# Calculated minimum direct gaps of crystals of space group Cmmm

Calculations with PBEsol in PySCF supply the minimum direct gaps of the 8 crystals of space group Cmmm gathered in the following table. The structures used here had been relaxed beforehand with r2SCAN. As for the mean atomic mass, it follows from the formula and involves no calculation.

| crystal | minimum direct gap (eV) | mean atomic mass (u) |
|---|---|---|
| SrCaZr2O6 | 3.271 | 40.61 |
| BaCaZr2O6 | 3.230 | 45.59 |
| CaZr2PbO6 | 2.956 | 52.57 |
| La4TeSO4 | 2.350 | 77.93 |
| Si2SnPbO8 | 0.883 | 42.51 |
| Sc3InN4 | 0.697 | 38.21 |
| Sc3GaN4 | 0.422 | 32.58 |
| Sc3AlN4 | 0.163 | 27.23 |

A larger minimum direct gap is, for the most part, accompanied by a higher mean atomic mass. For SrCaZr2O6, the minimum direct gap of 3.271 eV exceeds the 2.350 eV of La4TeSO4, yet its mean atomic mass is lower, 40.61 u against 77.93 u, contrary to the trend.

Down the series Sc3AlN4 0.163 eV, Sc3GaN4 0.422 eV, Sc3InN4 0.697 eV, the minimum direct gap rises at each step. Of the crystals listed, SrCaZr2O6 has the largest minimum direct gap, 3.271 eV, and Sc3AlN4 the smallest, 0.163 eV. Among the 3 crystals that contain calcium, the mean minimum direct gap is 3.152 eV, compared with 0.903 eV for the remaining ones.